The values of density of states near the Fermi level, mean nearest-neighbour distance and density shown here for 12 crystals that contain silver were obtained from calculations with r2SCAN+rVV10, run in the unnamed code. The mean atomic mass in the table comes from the formula of each crystal rather than from the calculations.

```
crystal            mean atomic mass (u)  DOS within 0.2 eV of the Fermi level (states/eV per atom)  mean nearest-neighbour distance (Å)  density (g/cm³)
Ag2Au (Cmcm)                      137.6                                                       0.27                               2.8761           13.392
AlAg2 (Cmcm)                       80.9                                                       0.27                               2.7688            8.286
ZrAg (P4/nmm)                      99.5                                                       0.54                               2.8931            8.369
Al3Ni2Ag (P4/mmm)                  51.0                                                       0.31                               2.5212            6.477
In3Ni2Ag (Cmmm)                    95.0                                                       0.48                               2.6440            8.546
CdAg (CsCl type)                  110.1                                                       0.24                               2.8762            9.986
InAg2 (Cmcm)                      110.2                                                       0.26                               2.9158            9.882
NiAgO2 (R-3m)                      49.6                                                       0.41                               1.9757            7.374
AgO2 (Cmcm)                        46.6                                                       0.64                               2.0139            6.739
Al3Cu2Ag (P4/mmm)                  52.7                                                       0.31                               2.6089            6.209
NiCuAgSn (Pmmm)                    87.2                                                       0.41                               2.6519            9.825
In3NiAg (P3m1)                    102.2                                                       0.22                               2.6891            8.694
```

In most pairs of crystals, the one with the higher density also has the higher mean atomic mass. The comparison of NiAgO2 with Al3Cu2Ag runs against the tendency: the density of NiAgO2 is higher (7.374 g/cm³ against 6.209 g/cm³), whereas its mean atomic mass is lower (49.6 u against 52.7 u).

Density equals mean atomic mass over volume per atom. The atoms of Al3Cu2Ag are heavier than those of NiAgO2, but they also take up more room, 14.080 Å³ compared with 11.178 Å³, and this is what makes Al3Cu2Ag the less dense crystal. Separating the table into crystals that contain aluminium and those that do not gives mean densities of 6.991 g/cm³ for the 3 in the first group and 9.201 g/cm³ for the rest. In density, the table spans from Al3Cu2Ag, at 6.209 g/cm³, up to Ag2Au, at 13.392 g/cm³.